**Debye temperature and maximum zone-centre phonon frequency without LO shift for a set of crystals of three elements**

For 17 crystals of three elements, the table gives the Debye temperature and maximum zone-centre phonon frequency without LO shift as obtained from PET-MAD-S 1.6 calculations carried out with UPET.

\begin{tabular}{lrr}
\hline
crystal & elastic Debye temperature (K) & max. phonon at Γ, no LO shift (cm⁻¹) \\
\hline
Sn3TeSe2 (C2/c) & 205 & 129 \\
GaIn2Se3 (Immm) & 220 & 143 \\
Ag3Pd3Sn2 (R3m) & 184 & 159 \\
CuAg2Sn (Pmn2\_1) & 200 & 170 \\
RbAgS (P4/nmm) & 191 & 211 \\
Zn4TeSe3 (Cm) & 259 & 212 \\
Cd6Te5S (P-4m2) & 162 & 233 \\
HfWSe4 (Pc) & 246 & 266 \\
TiPtMo2 (P4\_2/mmc) & 337 & 371 \\
ZrWN (P4/nmm) & 346 & 425 \\
ZnPdP4 (Pc) & 426 & 473 \\
HfTiAl4 (F-43m) & 531 & 531 \\
Sc4AlN5 (I4/m) & 926 & 607 \\
HfWO4 (P4/mmm) & 543 & 680 \\
Ga5In3C6 (Pm) & 405 & 725 \\
VTlF8 (Amm2) & 279 & 768 \\
TaSbO5 (Pm) & 446 & 884 \\
\hline
\end{tabular}

On the whole, the maximum zone-centre phonon frequency without LO shift is higher where the Debye temperature is higher. GaIn2Se3 and Cd6Te5S go against this trend. GaIn2Se3 has the higher Debye temperature of the two (220 K against 162 K), yet its maximum zone-centre phonon frequency without LO shift, 143 cm⁻¹, is lower than that of Cd6Te5S, 233 cm⁻¹. Averaged over the 3 crystals that contain tin, the maximum zone-centre phonon frequency without LO shift is 153 cm⁻¹. For the remaining crystals the mean is 466 cm⁻¹. The maximum zone-centre phonon frequency without LO shift ranges from 129 cm⁻¹ for Sn3TeSe2 to 884 cm⁻¹ for TaSbO5.